## Computed density of states near the Fermi level and Fermi velocity of some crystals of space group I4/mmm

The table collects calculated density of states near the Fermi level and Fermi velocity for 6 crystals of space group I4/mmm. The method was WC+SOC, and the program FLEUR. The crystal structures had been relaxed beforehand with another method, PBEsol. The mean atomic mass is not a result of the calculations. It follows directly from the chemical formula.

| crystal | mean atomic mass (u) | DOS within 0.2 eV of the Fermi level (states/eV per atom) | mean Fermi velocity (×10⁵ m/s) |
|---|---|---|---|
| Cu2PtRh | 106 | 1.435 | 2.41 |
| PtRhRu2 | 125 | 1.207 | 4.59 |
| TaSi2 | 79 | 0.273 | 7.52 |
| PtRhIr2 | 171 | 1.241 | 3.99 |
| NbSi2 | 50 | 0.311 | 6.76 |
| Au | 197 | 0.299 | 13.07 |

As a rule, though not always, the crystals whose Fermi velocity is higher are those whose density of states near the Fermi level is lower. An exception is Au: its Fermi velocity is higher than that of TaSi2 (13.07 ×10⁵ m/s against 7.52 ×10⁵ m/s), yet its density of states near the Fermi level is higher (0.299 states/eV per atom against 0.273 states/eV per atom).